Crystals of space group P-1 compared by mean nearest-neighbour distance and density

Calculated values only: mean nearest-neighbour distance and density of 11 crystals of space group P-1, obtained with the unnamed code at the rVV10 level. The column for mean atomic mass is taken from the formula of each crystal.

| crystal | mean nearest-neighbour distance (Å) | mean atomic mass (u) | density (g/cm³) |
|---|---|---|---|
| H21C20 | 1.1346 | 6.38 | 1.198 |
| H16C11O2 | 1.1596 | 6.22 | 1.302 |
| H8C13 | 1.1652 | 7.82 | 1.445 |
| H5C5SN3 | 1.1918 | 9.94 | 1.576 |
| H7C14N2Cl | 1.2092 | 9.94 | 1.553 |
| H11C23S2O2F5 | 1.2631 | 11.13 | 1.759 |
| H2C7O6 | 1.2831 | 12.14 | 1.995 |
| H6C12S4N2Cl2O | 1.3153 | 14.57 | 1.903 |
| C8NCl4 | 1.4667 | 19.38 | 2.060 |
| Te6H2C7 | 1.5933 | 56.78 | 4.504 |
| ZrHfSe6 | 2.5857 | 92.94 | 6.273 |

The mean nearest-neighbour distance mostly follows the mean atomic mass: the higher the one, the larger the other, with some exceptions. Not every pair fits. H21C20 has 6.38 u for the mean atomic mass and H16C11O2 has 6.22 u, but the mean nearest-neighbour distance of H21C20 (1.1346 Å) is smaller than that of H16C11O2 (1.1596 Å). The mean nearest-neighbour distance ranges from 1.1346 Å for H21C20 to 2.5857 Å for ZrHfSe6.